For 11 crystals that contain molybdenum, the elastic constant C13 and density of states near the Fermi level were calculated with PBE in SIESTA. The results are given below.

| crystal | C13 (GPa) | DOS within 0.2 eV of the Fermi level (states/eV per atom) |
|---|---|---|
| MoSeO2 (P4/mmm) | 27.6 | 0.2 |
| Al3Mo (I4/mmm) | 78.8 | 0.8 |
| Al2Mo (I4/mmm) | 105.5 | 1.0 |
| TiMoSi2 (P-6m2) | 141.9 | 0.5 |
| MoP (WC type) | 148.9 | 0.4 |
| WMoCO (P3m1) | 169.4 | 0.4 |
| Ta2Mo (P-3m1) | 182.3 | 1.0 |
| ReMoP2 (P-3m1) | 185.2 | 0.5 |
| WMoN2 (P6_3/mmc) | 218.6 | 0.4 |
| MoN (WC type) | 221.4 | 0.6 |
| TaMoC2 (P-3m1) | 247.6 | 0.6 |

The largest and smallest values of elastic constant C13 are found for TaMoC2 (247.6 GPa) and MoSeO2 (27.6 GPa) respectively. No consistent trend links the density of states near the Fermi level to the elastic constant C13 across these crystals.